Using PBEsol in Quantum ESPRESSO, we obtained the mean nearest-neighbour distance, surface energy, minimum direct gap and ionisation energy of 9 films with (10-10) faces. The table shows them.

```
crystal           crystal structure    film  mean nearest-neighbour distance (Å)  surface energy (J/m²)  minimum direct gap (eV)  ionisation energy (eV)
Mg2ZnO3(10-10)                P-3m1   5.2 Å                                1.960                    2.3                      1.3                     5.6
ScGa2InO6(10-10)              P-3m1   8.6 Å                                1.949                    1.0                      1.9                     6.4
ZnO(10-10)                 wurtzite   5.6 Å                                1.875                    0.9                      1.3                     5.9
BN(10-10)                  wurtzite   6.6 Å                                1.418                    0.3                      4.6                     5.8
GaSb(10-10)                wurtzite  14.9 Å                                2.622                    0.5                      0.6                     4.4
MgZn5O6(10-10)                 P31m   9.7 Å                                1.923                    1.1                      1.6                     6.3
CdPbSe2(10-10)               P6_3mc   3.7 Å                                2.639                    0.3                      1.4                     5.1
Al2GaInO6(10-10)              P-3m1   5.5 Å                                1.865                    1.0                      1.7                     6.3
AlN(10-10)                 wurtzite  16.2 Å                                1.858                    2.3                      2.9                     5.7
```

The minimum direct gap largely runs against the mean nearest-neighbour distance. Crystals with a larger mean nearest-neighbour distance mostly show a smaller minimum direct gap. Compare ScGa2InO6(10-10) with ZnO(10-10). The mean nearest-neighbour distance of ScGa2InO6(10-10) is larger, at 1.949 Å against 1.875 Å. But its minimum direct gap is larger, at 1.9 eV against 1.3 eV. For mean nearest-neighbour distance, CdPbSe2(10-10) stands at the top with 2.639 Å. BN(10-10) stands at the bottom with 1.418 Å.